### Table of band gaps for crystals of space group Pm that contain nitrogen

For 12 crystals of space group Pm that contain nitrogen, band gaps as calculated with LDA using VASP. The structures used had been relaxed with PBEsol. Mean atomic mass: from the formula, not from the calculations.

| crystal | band gap (eV) | mean atomic mass (u) |
|---|---|---|
| ZrSi4GeN8 | 2.55 | 27.7 |
| Si3Ge3N8 | 3.26 | 29.6 |
| SiGe5N8 | 2.56 | 35.9 |
| HfSi2Ge3N8 | 2.40 | 40.3 |
| ScInN2 | 1.38 | 46.9 |
| Ge3Sn3N8 | 0.78 | 49.0 |
| Al2Ga4Sb2PN3 | 0.00 | 54.1 |
| GeSn5N8 | 0.27 | 55.6 |
| RbYCdN2 | 0.00 | 63.0 |
| ZrHfCN | 0.00 | 73.9 |
| Ta2NbCN2 | 0.00 | 82.5 |
| NbW2CN2 | 0.00 | 83.4 |

4 crystals contain silicon. Their mean band gap is 2.69 eV, that of the others 0.30 eV. Mean atomic mass tends to fall as band gap rises in this table. For Si3Ge3N8 the band gap is larger than for ZrSi4GeN8 (3.26 eV, 2.55 eV), but the mean atomic mass is higher (29.6 u, 27.7 u).